**Calculated mean nearest-neighbour distance, density and formation energy of crystals that contain silicon**

With PBE in VASP, the mean nearest-neighbour distance, density and formation energy were calculated for 16 crystals that contain silicon. The table collects the results. Mean atomic masses are derived from the formulas and do not come from the calculations.

```
crystal,structure,mean nearest-neighbour distance (Å),mean atomic mass (u),density (g/cm³),formation energy (eV/atom)
Zn2FeRu3Si2,I4mm,2.509,68,8.74,-0.29
ScAuSi,P-62m,2.638,90,8.48,-0.76
BeSiAs2,R3m,2.288,47,4.01,-0.15
NbV2WSi8,Pmmm,2.573,50,6.16,-0.41
SiGe8C,Imm2,2.360,62,4.94,0.27
HfSiO4,Ima2,1.729,45,2.94,-3.02
Li4SiO4,Cmcm,1.789,13,2.40,-2.39
Zr2TiSi,Heusler,2.892,65,5.74,-0.22
Si5SnC6,P31m,1.915,28,4.05,-0.06
YSi,Cmcm,2.728,58,4.48,-0.86
Co2SiGe,P2_1/c,2.298,55,7.27,-0.37
SiPb2,Imm2,2.779,147,7.02,0.40
SiGe2Sn,R3m,2.491,73,4.70,0.09
ZrHfTi4V2Si8,Cmmm,2.588,49,5.44,-0.43
HfSi2SnSe8,Pmmm,2.535,82,5.45,-0.32
ZrSi4C5,R3m,1.925,26,3.76,-0.12
```

Across the table, a larger mean nearest-neighbour distance is mostly found in crystals whose mean atomic mass is higher. Not every pair follows this. SiGe8C has a higher mean atomic mass than ZrHfTi4V2Si8, 62 u against 49 u, yet its mean nearest-neighbour distance is smaller: 2.360 Å against 2.588 Å. Of all entries, Zr2TiSi has the largest mean nearest-neighbour distance (2.892 Å) and HfSiO4 the smallest (1.729 Å).